## Densities of states near the Fermi level for a set of crystals of space group R3m

The table lists densities of states near the Fermi level for 11 crystals of space group R3m, calculated with LDA in VASP. All crystal structures had been relaxed with PBEsol before these calculations. The mean atomic mass is taken from the formula, not computed.

| crystal | DOS within 0.2 eV of the Fermi level (states/eV per atom) | mean atomic mass (u) |
|---|---|---|
| InBiSbAs | 0.576 | 130 |
| GaBiSbAs | 0.541 | 119 |
| InCuSeS | 0.460 | 72 |
| CdGeAsP | 0.353 | 73 |
| BaNb3O6 | 0.341 | 51 |
| ZnSnTeC | 0.305 | 81 |
| Al2In2SbAs5 | 0.285 | 78 |
| Si2GeC | 0.193 | 35 |
| Si3GeSn2C4 | 0.113 | 44 |
| InBP2 | 0.102 | 47 |
| Si7C | 0.100 | 26 |

InBiSbAs has the highest density of states near the Fermi level in the table (0.576 states/eV per atom), and Si7C has the lowest density of states near the Fermi level (0.100 states/eV per atom). Crystals with a higher mean atomic mass tend to have a higher density of states near the Fermi level. Not every pair fits. Although the mean atomic mass of ZnSnTeC is higher than that of InCuSeS (81 u, 72 u), its density of states near the Fermi level, 0.305 states/eV per atom, is lower than the 0.460 states/eV per atom of InCuSeS. Crystals that contain silicon (3 in the table) average 0.135 states/eV per atom in density of states near the Fermi level, while the others average 0.370 states/eV per atom.